Crystals that contain potassium: computed refractive index and band gap

Below you find the refractive index and band gap for 10 crystals that contain potassium. The numbers are calculated values. We used PBEsol in VASP.

| crystal | structure | long-wavelength refractive index | band gap (eV) |
|---|---|---|---|
| K2SnF6 | P-3m1 | 1.5 | 5.26 |
| CsKCl2 | R-3m | 1.6 | 4.91 |
| K2BrCl | C2/m | 1.6 | 4.53 |
| Cs3KBr4 | Pm-3m | 1.6 | 4.16 |
| CsK3I4 | Pm-3m | 1.7 | 3.66 |
| K2LaAgCl6 | Fm-3m | 1.8 | 3.10 |
| CsKSnCl6 | F-43m | 1.7 | 2.49 |
| KCdCl3 | cubic perovskite | 1.8 | 1.72 |
| K2SrNb2O7 | I4/mmm | 2.1 | 1.47 |
| K2PdC2 | P-3m1 | 2.4 | 1.33 |

Of all crystals here, K2SnF6 has the largest band gap: 5.26 eV. K2PdC2 has the smallest band gap: 1.33 eV. Compare the band gap with the refractive index. On the whole, a larger band gap comes with a lower refractive index. Compare K2LaAgCl6 with CsKSnCl6. The band gap is 3.10 eV for K2LaAgCl6 and 2.49 eV for CsKSnCl6. By the tendency, you would expect the opposite of what we find: the refractive index of K2LaAgCl6 is higher, 1.8 against 1.7. A word on band gaps: PBEsol usually gives values below the measured ones.